# Calculated electron affinity, minimum direct gap and ionisation energy for films that contain germanium

For 13 films that contain germanium, the electron affinity, minimum direct gap and ionisation energy were calculated with PBE+D3 using VASP, and the results are collected in the table below. Each crystal structure was first relaxed with PBEsol, and the calculations were then performed on the relaxed structures.

| crystal | crystal structure | film | electron affinity (eV) | minimum direct gap (eV) | ionisation energy (eV) |
|---|---|---|---|---|---|
| SiGe7(110) | C2/m | 13.0 Å, H-capped | 3.9 | 0.553 | 4.42 |
| SiGe2Sn(110) | I-42d | 10.3 Å, H-capped | 3.6 | 1.023 | 4.48 |
| SnGeSiC(11-20) | R3m | 7.5 Å | 4.3 | 0.260 | 4.48 |
| GeSn(0001) | R-3m | 7.1 Å, H-capped | 4.4 | 0.155 | 4.59 |
| Si2GeC(100) | Pmn2_1 | 9.9 Å | 4.5 | 0.553 | 4.85 |
| MgGeN2(100) | Pna2_1 | 5.5 Å | 3.4 | 1.623 | 4.90 |
| ZnGeN2(11-20) | R3m | 9.5 Å | 5.0 | 0.315 | 5.31 |
| Ge2SiN4(010) | P2_1/m | 7.6 Å | 4.9 | 0.973 | 5.89 |
| Si2GeN4(010) | P2_1/m | 4.4 Å | 5.2 | 0.743 | 5.91 |
| Ge3N4(0001) | P6_3/m | 7.7 Å | 5.2 | 0.793 | 5.96 |
| GeSnO4(100) | Cmmm | 6.5 Å | 7.0 | 1.195 | 8.15 |
| GeO2(100) | rutile | 11.1 Å | 6.2 | 2.101 | 8.34 |
| SiGeO4(110) | I4_1md | 4.3 Å | 5.5 | 3.127 | 8.67 |

The ionisation energy and the minimum direct gap broadly move together. A crystal with a higher ionisation energy will usually have a larger minimum direct gap, though not always. The trend does not hold everywhere. Compare ZnGeN2(11-20) and SiGe2Sn(110), with an ionisation energy of 5.31 eV and 4.48 eV respectively. Although ZnGeN2(11-20) has the higher ionisation energy, its minimum direct gap of 0.315 eV is smaller than the 1.023 eV found for SiGe2Sn(110). For the 3 crystals that contain oxygen, the mean minimum direct gap comes to 2.141 eV. For all other crystals it is 0.699 eV. SiGeO4(110) has the largest minimum direct gap in the table, at 3.127 eV, whereas the smallest minimum direct gap belongs to GeSn(0001), at 0.155 eV.